Density, mean nearest-neighbour distance and Fermi velocity for crystals of space group P-3m1

This page gathers density, mean nearest-neighbour distance and Fermi velocity for 8 crystals of space group P-3m1. None of these numbers are measured. They come from vdW-DF-cx calculations run in SIESTA 5.4.2.

| crystal | density (g/cm³) | mean nearest-neighbour distance (Å) | mean Fermi velocity (×10⁵ m/s) |
|---|---|---|---|
| RuMo | 11.2 | 2.67 | 4.431 |
| AuPdSn2 | 10.4 | 2.78 | 9.816 |
| AgAuSn2 | 9.7 | 2.83 | 10.521 |
| Cu2Ag | 9.7 | 2.56 | 11.609 |
| CdAuSn2 | 9.0 | 2.85 | 8.711 |
| InAuSn2 | 8.6 | 2.90 | 9.327 |
| YI | 5.2 | 3.10 | 2.089 |
| YBr | 4.7 | 2.90 | 2.089 |

Crystals with a larger mean nearest-neighbour distance tend to have a lower Fermi velocity, though not in every case. Not every pair follows this. For AgAuSn2 the mean nearest-neighbour distance is 2.83 Å and the Fermi velocity is 10.521 ×10⁵ m/s. For RuMo they are 2.67 Å and 4.431 ×10⁵ m/s. So the larger mean nearest-neighbour distance here comes with the higher Fermi velocity. Taking only the 4 crystals that contain tin, the mean Fermi velocity comes to 9.594 ×10⁵ m/s. The rest of the table gives 5.054 ×10⁵ m/s.